## Table of phonon-limited electron mobility at 300 K, lattice parameter a and band gap for crystals with the half-Heusler structure that contain arsenic

Here are 6 crystals with the half-Heusler structure that contain arsenic with their phonon-limited electron mobility at 300 K, lattice parameter a and band gap, calculated with r2SCAN using VASP 6.6.1. The mobility also draws on other calculations: HSE06 bands from VASP, and GGA electron–phonon couplings from Quantum ESPRESSO.

| crystal | electron mobility at 300 K (cm²/(V s)) | a (Å) | band gap (eV) |
|---|---|---|---|
| NbRuAs | 544 | 5.94 | 0.6 |
| ZrRhAs | 137 | 6.08 | 1.5 |
| ScPdAs | 70 | 6.10 | 0.6 |
| ZrIrAs | 1747 | 6.13 | 0.6 |
| LiMgAs | 233 | 6.16 | 1.8 |
| NaSrAs | 285 | 7.20 | 1.8 |

- There is a tendency for a larger band gap to come with a larger lattice parameter a.
- Against this, ZrRhAs has a larger band gap than ZrIrAs (1.5 eV against 0.6 eV), while its lattice parameter a is smaller: 6.08 Å against 6.13 Å.
- In terms of lattice parameter a, the range runs from 5.94 Å for NbRuAs up to 7.20 Å for NaSrAs.